I ran PBEsol calculations in the unnamed plane-wave code for 8 point defects in crystals that contain zirconium, and the table gives their outward shift of the neighbours, maximum shift of a host atom and defect formation energy.

\begin{tabular}{lrrrrr}
\hline
crystal & crystal structure & defect & mean outward shift of neighbours (Å) & max. shift of a host atom (Å) & defect formation energy (eV) \\
\hline
ZrTi3O8 & Pm & O vacancy (site 8 of 8), cell of 23 atoms & 0.02 & 0.22 & 5.314 \\
Zr2AuIrSn2 & R3m & Au vacancy, cell of 23 atoms & -0.13 & 0.20 & 2.666 \\
Ba2ZrTiO6 & P4mm & O vacancy (next to 2 Zr), cell of 29 atoms & 0.06 & 0.12 & 6.641 \\
ZrHfN & Pmn2\_1 & Hf vacancy, cell of 23 atoms & 0.05 & 0.12 & 4.153 \\
ZrHf3Ti4Si8 & Pm & Si vacancy (site 6 of 8), cell of 31 atoms & -0.04 & 0.09 & 2.808 \\
Zr2TaNb5N5 & Pmm2 & N vacancy (site 4 of 5), cell of 25 atoms & 0.01 & 0.06 & 3.059 \\
Zr5HfN6 & P2/m & N vacancy (site 4 of 4), cell of 23 atoms & 0.05 & 0.05 & 3.388 \\
ZrHf3Ti2N6 & C2/m & Ti-on-Hf antisite (site 1 of 2), cell of 24 atoms & -0.03 & 0.04 & 0.064 \\
\hline
\end{tabular}

Of the crystals in the table, the O vacancy in Ba2ZrTiO6 has the largest outward shift of the neighbours, at 0.06 Å, and the Au vacancy in Zr2AuIrSn2 has the smallest outward shift of the neighbours, at -0.13 Å. The outward shift of the neighbours and the defect formation energy tend to move together in this set: crystals with a larger outward shift of the neighbours usually have a higher defect formation energy. Against this trend, the N vacancy in Zr5HfN6 has a defect formation energy of 3.388 eV, which is lower than the 5.314 eV of the O vacancy in ZrTi3O8, although its outward shift of the neighbours of 0.05 Å is larger than the 0.02 Å of the O vacancy in ZrTi3O8. Defect energies are for atoms exchanged with the pure elements, and the defects are neutral.